**Crystals that contain boron: minimum direct gaps**

The calculations used r2SCAN as implemented in GPAW. They were carried out for 11 crystals that contain boron. The table gives the resulting minimum direct gaps. Each crystal structure was first relaxed with rev-vdW-DF2. The present values were calculated afterwards. The mean atomic mass is not a result of the calculations. It follows from the formula.

```
crystal,structure,minimum direct gap (eV),mean atomic mass (u)
BN,P-6m2,5.064,12.4
BN,zinc blende,9.527,12.4
BN,Fmm2,5.143,12.4
B6PN5,R32,2.329,13.8
AlB2N3,Fmm2,2.833,15.1
B2PN,P-6m2,0.659,16.7
B6AsN5,R32,2.110,17.5
B6SbN5,R32,1.230,21.4
AlB2P3,Cmcm,0.977,23.6
GaB3AsN3,Cm,0.696,27.4
B2AsN,P-6m2,0.679,27.6
```

In most pairs of crystals, the one with the larger minimum direct gap has the lower mean atomic mass. AlB2P3 does not fit this pattern when set beside B2PN. Its minimum direct gap is larger, 0.977 eV against 0.659 eV. Its mean atomic mass is higher, 23.6 u against 16.7 u. Sorted by minimum direct gap, the table starts with B2PN at 0.659 eV. It ends with BN (zinc blende) at 9.527 eV. The minimum direct gap decreases at every step of the series B6PN5 2.329 eV, B6AsN5 2.110 eV, B6SbN5 1.230 eV. Only one element is replaced, each time by the next one down its group.